Volume per atom and entropy at 298 K computed for crystals of space group P4/mmm

The table lists the volume per atom and entropy at 298 K of 9 crystals of space group P4/mmm, calculated with PET-OMAD-S in UPET 0.3.1. Unlike the other columns, the mean atomic mass is fixed by the formula alone.

\begin{tabular}{lrrr}
\hline
crystal & volume per atom (Å³) & entropy at 298 K (J/(K·mol of atoms)) & mean atomic mass (u) \\
\hline
TiNbH4 & 7.3 & 11 & 24.13 \\
ScAlN2 & 9.9 & 16 & 24.99 \\
Al3Ag & 16.1 & 31 & 47.20 \\
ZrNbC2 & 11.8 & 17 & 52.04 \\
ZnNiCu2 & 11.4 & 31 & 62.79 \\
TiTaC2 & 10.4 & 17 & 63.21 \\
Ga2CoRu & 12.5 & 30 & 74.86 \\
Y2BiAs & 27.1 & 40 & 115.43 \\
NbW3 & 16.1 & 33 & 161.11 \\
\hline
\end{tabular}

The entropy at 298 K ranges from 11 J/(K·mol of atoms) for TiNbH4 to 40 J/(K·mol of atoms) for Y2BiAs. There is a tendency for the volume per atom to be larger when the entropy at 298 K is higher. ZnNiCu2 and Ga2CoRu run counter to this tendency. The entropy at 298 K of ZnNiCu2 (31 J/(K·mol of atoms)) exceeds that of Ga2CoRu (30 J/(K·mol of atoms)), whereas the volume per atom of ZnNiCu2 (11.4 Å³) is smaller than that of Ga2CoRu (12.5 Å³).